Values of mean nearest-neighbour distance and surface energy for 12 films with (0001) faces follow. They were calculated with PBE in VASP.

```
crystal         crystal structure    film  mean nearest-neighbour distance (Å)  surface energy (J/m²)
Rb3Bi(0001)              P6_3/mmc  11.6 Å                                 3.84                   0.15
Pb(0001)                      hcp   8.9 Å                                 3.52                   0.36
LiMg2(0001)              P6_3/mmc  15.1 Å                                 3.09                   0.69
Ag2Au(0001)             CdI2 type   7.2 Å                                 2.93                   0.86
TlMo3Te3(0001)             P6_3/m   4.6 Å                                 2.78                   0.74
Pd(0001)                      hcp   4.6 Å                                 2.77                   1.25
Pt2Si3(0001)             P6_3/mmc   6.0 Å                                 2.42                   1.15
Fe2Ni(0001)                 P-3m1   4.9 Å                                 2.36                   2.10
Zr3N2(0001)                  R-3c   7.9 Å                                 2.16                   2.33
AlN(0001)                P6_3/mmc   8.4 Å                                 1.91                   0.78
TiCoO3(0001)                  R-3   9.3 Å                                 1.90                   0.72
SiO2(0001)                 P3_221   9.2 Å                                 1.60                   2.22
```

At 2.33 J/m², the surface energy of Zr3N2(0001) is the highest surface energy in the table. At 0.15 J/m², that of Rb3Bi(0001) is the lowest surface energy. A larger mean nearest-neighbour distance tends to go with a lower surface energy, with some exceptions. Pd(0001) is an exception: its mean nearest-neighbour distance is larger than that of TiCoO3(0001) (2.77 Å against 1.90 Å), yet its surface energy is higher (1.25 J/m² against 0.72 J/m²).